### A table of minimum direct gap, ionisation energy and electron affinity for films that contain gallium

Calculations with PBE+D3(BJ) in VASP supply the minimum direct gap, ionisation energy and electron affinity of 12 films that contain gallium, which the following table sets side by side. A prior relaxation with PBE fixes the crystal structures used here.

| crystal | crystal structure | film | minimum direct gap (eV) | ionisation energy (eV) | electron affinity (eV) |
|---|---|---|---|---|---|
| Ca4LiGaAs4(010) | Cm | 8.5 Å | 0.464 | 3.815 | 3.4 |
| GaSb(110) | zinc blende | 8.8 Å | 0.839 | 4.537 | 4.0 |
| Ga2SbAs(11-20) | R3m | 8.5 Å | 0.831 | 4.723 | 4.0 |
| GaAs(110) | zinc blende | 14.2 Å | 0.727 | 4.893 | 4.2 |
| GaInAs2(11-20) | R3m | 8.4 Å | 0.924 | 4.944 | 4.0 |
| AlGa2SbAs2(100) | I-4m2 | 4.2 Å | 1.019 | 4.953 | 3.9 |
| GaAlAs2(11-20) | R3m | 8.1 Å | 1.388 | 5.169 | 4.1 |
| CsGaS2(001) | C2/c | 8.3 Å | 2.582 | 5.230 | 2.6 |
| NaGaSe2(101) | I4/mcm | 9.9 Å | 2.004 | 5.365 | 3.5 |
| AlGa2P3(010) | Imm2 | 5.8 Å | 0.751 | 5.577 | 5.1 |
| AgGaS2(110) | I-42d | 6.1 Å | 1.946 | 6.000 | 4.1 |
| Ga2O3(0001) | R-3c | 4.5 Å | 2.249 | 6.176 | 4.0 |

Between Ca4LiGaAs4(010), at 0.464 eV, and CsGaS2(001), at 2.582 eV, lie the minimum direct gaps of all the other crystals. Crystals with a larger minimum direct gap mostly have a higher ionisation energy as well. Compare AlGa2SbAs2(100) with AlGa2P3(010). The minimum direct gap is larger for AlGa2SbAs2(100), 1.019 eV against 0.751 eV, and still the ionisation energy of AlGa2SbAs2(100) is lower: 4.953 eV against 5.577 eV. On average, the minimum direct gap comes to 0.892 eV for the 6 crystals that contain arsenic and to 1.728 eV for the rest.